**Table of density, Fermi velocity and volume per atom for crystals that contain arsenic**

For 9 crystals that contain arsenic I calculated the density, Fermi velocity and volume per atom with PW91, using SIESTA 5.4.2. The results are in the table below.

```
crystal  structure  density (g/cm³)  mean Fermi velocity (×10⁵ m/s)  volume per atom (Å³)
BAs      rock salt            5.628                          12.162                12.647
GaAs     rock salt            6.006                           9.058                19.996
ZrAs     rock salt            6.679                           7.279                20.652
AlAs     rock salt            4.471                           7.194                18.923
HgPtAs2        R3m            8.861                           5.968                25.557
ZnPtAs2        R3m            7.401                           5.390                23.016
ScGaAs2       R-3m            5.300                           4.904                20.718
MgPtAs2        R3m            6.135                           4.332                24.984
AlInAs2      P-6m2            4.637                           4.015                26.111
```

On the whole, Fermi velocity falls as volume per atom rises in this table, with some exceptions. One exception is HgPtAs2: its volume per atom is larger than that of ScGaAs2 (25.557 Å³ against 20.718 Å³), yet its Fermi velocity is higher (5.968 ×10⁵ m/s against 4.904 ×10⁵ m/s). I do not find a consistent direction in the Fermi velocity along BAs 12.162 ×10⁵ m/s, AlAs 7.194 ×10⁵ m/s, GaAs 9.058 ×10⁵ m/s, even though only one element moves down its group. The highest Fermi velocity in the table belongs to BAs (12.162 ×10⁵ m/s), the lowest to AlInAs2 (4.015 ×10⁵ m/s).